Calculated values of surface energy and mean nearest-neighbour distance for films that contain sulfur

The table lists the surface energy and mean nearest-neighbour distance of 11 films that contain sulfur, calculated with PET-OMat-S in UPET.

\begin{tabular}{lrrrr}
\hline
crystal & crystal structure & film & surface energy (J/m²) & mean nearest-neighbour distance (Å) \\
\hline
BaCa2S3(11-20) & P-3m1 & 8.3 Å & 0.678 & 2.794 \\
PbS(110) & rock salt & 8.5 Å & 0.247 & 2.759 \\
Lu2S3(0001) & R-3c & 12.0 Å & 0.271 & 2.616 \\
Cd2HgSeS2(11-20) & P3m1 & 6.4 Å & 0.281 & 2.538 \\
Sc2S3(010) & C2/m & 21.9 Å & 0.454 & 2.532 \\
HgS(10-10) & wurtzite & 10.8 Å & 0.142 & 2.528 \\
CdSbS2Cl(001) & Pnma & 6.4 Å & 0.273 & 2.500 \\
NaLiS2(010) & C2/m & 6.9 Å & 0.399 & 2.394 \\
MgZn2CdS4(11-20) & P3m1 & 9.8 Å & 0.346 & 2.374 \\
Zn3CdHgS5(11-20) & R3m & 7.8 Å & 0.256 & 2.347 \\
CuInS2(11-20) & P3m1 & 7.9 Å & 0.293 & 2.325 \\
\hline
\end{tabular}

The mean nearest-neighbour distance and the surface energy showed no evident connection across these crystals.